### Calculated longitudinal speed of sound, elastic constant C44 and volume per atom of crystals of two elements

This table collects longitudinal speed of sound, elastic constant C44 and volume per atom for 8 crystals of two elements, each calculated with PET-MAD-S 1.6+D3(BJ) in UPET.

| crystal | structure | longitudinal speed of sound (km/s) | C44 (GPa) | volume per atom (Å³) |
|---|---|---|---|---|
| HfO2 | Pa-3 | 6.3 | 101.38 | 11.4 |
| Sn3N4 | P6_3/m | 5.2 | 30.23 | 16.6 |
| Mg2Sn | antifluorite | 5.0 | 37.47 | 25.1 |
| TaAs | I4_1md | 4.8 | 88.99 | 17.0 |
| AlSb | wurtzite | 4.6 | 21.83 | 29.1 |
| AlSb | zinc blende | 4.5 | 35.04 | 29.1 |
| SrSe | rock salt | 4.4 | 23.89 | 30.3 |
| HgTe | zinc blende | 2.6 | 15.29 | 34.9 |

Of all entries, HgTe has the largest volume per atom (34.9 Å³) and HfO2 the smallest (11.4 Å³). On the whole, volume per atom runs against longitudinal speed of sound: where the longitudinal speed of sound is higher, the volume per atom tends to be smaller. Mg2Sn and TaAs go against this: Mg2Sn has the higher longitudinal speed of sound of the two (5.0 km/s against 4.8 km/s), yet its volume per atom is larger, 25.1 Å³ against 17.0 Å³.